Density of states near the Fermi level, mean nearest-neighbour distance and work function of films that contain titanium

For 9 films that contain titanium, the density of states near the Fermi level, mean nearest-neighbour distance and work function are given in the following table. The values were obtained from calculations with PW91 in SIESTA.

| crystal | crystal structure | film | DOS within 0.2 eV of the Fermi level (states/eV per atom) | mean nearest-neighbour distance (Å) | work function (eV) |
|---|---|---|---|---|---|
| TiGaN2(001) | – | 8 Å, Ti at the surface | 0.413 | 2.1124 | 2.18 |
| TiCu(100) | P4/nmm | 6.2 Å | 1.068 | 2.5560 | 3.06 |
| Ti2CN(110) | P4/mmm | 4.2 Å | 0.372 | 2.0818 | 3.15 |
| Ti2TaSi2Ge(010) | – | 8 Å, Ta at the surface | 0.727 | 2.5218 | 3.20 |
| Ti2Si2GeSn(010) | – | 8 Å, Sn at the surface | 0.645 | 2.5621 | 4.23 |
| HfTiN(100) | Pmn2_1 | 6.3 Å | 0.957 | 2.0442 | 2.71 |
| TiW4(100) | C2/m | 12.8 Å | 0.710 | 2.6404 | 3.98 |
| Ti4PdSi(11-20) | P-6m2 | 9.0 Å | 1.505 | 2.5569 | 3.71 |
| Ti2Si2GeC(010) | – | 8 Å, C at the surface | 0.495 | 2.3534 | 3.88 |

A larger mean nearest-neighbour distance mostly goes with a larger work function in this table, but not in every case. Not all crystals follow the trend, as TiCu(100) and Ti2Si2GeC(010) show. The mean nearest-neighbour distance is larger for TiCu(100) (2.5560 Å versus 2.3534 Å), but the work function of TiCu(100), 3.06 eV, is smaller than that of Ti2Si2GeC(010), 3.88 eV. For the 3 crystals that contain nitrogen, the work function averages 2.68 eV. The remaining crystals average 3.68 eV. The mean nearest-neighbour distance of TiCu(100) (2.5560 Å) is close to that of Ti2Si2GeSn(010) (2.5621 Å). Their work function, however, differs clearly, with 3.06 eV for TiCu(100) against 4.23 eV for Ti2Si2GeSn(010).